# Comparison of crystals that contain copper by minimum direct gaps

We calculate minimum direct gaps for 10 crystals that contain copper with LDA, using CP2K 2026.2, and list them below. These calculations use structures relaxed earlier with r2SCAN. The atomic mass column needs no calculation. Each value derives from the formula.

| crystal | structure | minimum direct gap (eV) | mean atomic mass (u) |
|---|---|---|---|
| CsCuCl2 | Cmcm | 1.804 | 66.8 |
| LaCuSO | P4/nmm | 1.693 | 62.6 |
| AlCuS2 | I-42d | 1.634 | 38.7 |
| ScGaCu2O4 | P-3m1 | 1.565 | 38.2 |
| AlGaCu2O4 | Imm2 | 1.413 | 36.0 |
| YCuS2 | Pnma | 1.136 | 54.1 |
| ScIn2Cu3O6 | C2/m | 1.025 | 46.8 |
| AlIn2Cu3O6 | C2/m | 0.734 | 45.3 |
| Cd3Cu2Sn3O8 | C2 | 0.705 | 59.3 |
| CuBiS2 | Pnma | 0.631 | 84.2 |

At the top in minimum direct gap stands CsCuCl2 with 1.804 eV, at the bottom CuBiS2 with 0.631 eV. The table shows no consistent connection between minimum direct gap and mean atomic mass.